Elastic constant C11, basal-plane phonon-limited resistivity at 300 K and formation energy in crystals that contain zirconium

We calculated the elastic constant C11, basal-plane phonon-limited resistivity at 300 K and formation energy of 14 crystals that contain zirconium. The method was PBEsol. The program was the unnamed code. The results are collected in the table below.

| crystal | C11 (GPa) | basal-plane phonon-limited resistivity at 300 K (μΩ cm) | formation energy (eV/atom) |
|---|---|---|---|
| Zr3Al3Cu2Rh (P-62m) | 220.0 | 75 | -0.60 |
| ZrTaGe2 (R-3m) | 222.1 | 46 | -0.40 |
| Zr3Al3Cu2Pt (P-62m) | 227.3 | 66 | -0.67 |
| ZrHfSiB (P4/mmm) | 233.6 | 12 | -0.41 |
| ZrNi6Si4 (P-6m2) | 307.1 | 56 | -0.75 |
| ZrPtRuSi2 (I-4m2) | 333.3 | 26 | -0.92 |
| ZrMoN (P3m1) | 415.8 | 20 | -0.86 |
| ZrNbMoC2 (R3m) | 442.6 | 24 | -0.56 |
| Zr2HfCN2 (P3m1) | 493.7 | 14 | -1.63 |
| ZrTiC2 (I4_1/amd) | 501.1 | 21 | -0.85 |
| ZrHf2CN2 (P-3m1) | 501.9 | 13 | -1.64 |
| ZrNb2VN4 (P3m1) | 564.8 | 21 | -1.37 |
| Zr2HfTiN4 (I-4m2) | 597.0 | 18 | -1.88 |
| Zr2HfNbN4 (I-4m2) | 635.9 | 25 | -1.73 |

Let us start with the elastic constant C11. Zr2HfNbN4 has the highest elastic constant C11 in the table, at 635.9 GPa. Zr3Al3Cu2Rh has the lowest, at 220.0 GPa. The formation energy and the elastic constant C11 tend to move in opposite directions. Where the formation energy is higher, the elastic constant C11 is usually lower. A few crystals may not follow this. Here is one exception. The formation energy of ZrNbMoC2 is -0.56 eV/atom, and that of ZrNi6Si4 is -0.75 eV/atom. So ZrNbMoC2 has the higher formation energy. But the elastic constant C11 of ZrNbMoC2 is higher: 442.6 GPa, compared with 307.1 GPa for ZrNi6Si4. Take the 6 crystals that contain nitrogen. Their elastic constant C11 averages 534.9 GPa. The other crystals average 310.9 GPa.

Keep one limit in mind. These calculations do not show whether all of these crystals can be made. Some are known only on paper.